The table lists the band gap on the k-point mesh, volume per atom and net spin moment per atom outside the frozen 4f shells of 8 crystals that contain oxygen, calculated with PBE+U in VASP. A gap below 0.1 eV counts as zero.

| crystal | structure | gap on the k-point mesh (eV) | volume per atom (Å³) | net moment per atom, without frozen 4f (μB) |
|---|---|---|---|---|
| PrMn4Fe3O12 | Im-3 | 0.0 | 10.69 | 1.250 |
| Dy2Mn2O7 | Fd-3m | 1.0 | 11.45 | 0.545 |
| Tm2V2O7 | Fd-3m | 1.2 | 11.46 | 0.182 |
| DyYFe2O6 | Pmc2_1 | 2.9 | 11.53 | 0.000 |
| Dy2CrSbO7 | Imma | 1.9 | 12.40 | 0.273 |
| CaSmCrO4 | Cmc2_1 | 3.3 | 12.75 | 0.000 |
| Ho2VPO8 | I-4m2 | 3.0 | 12.90 | 0.000 |
| Sr2SmFe3O8 | P4/mmm | 1.4 | 13.06 | 0.000 |

Crystals with a larger net spin moment per atom outside the frozen 4f shells mostly have a smaller band gap on the k-point mesh. The tendency does not hold for Dy2CrSbO7 and Tm2V2O7. Although Dy2CrSbO7 has the larger net spin moment per atom outside the frozen 4f shells of the two (0.273 μB, 0.182 μB), its band gap on the k-point mesh of 1.9 eV is larger than the 1.2 eV of Tm2V2O7.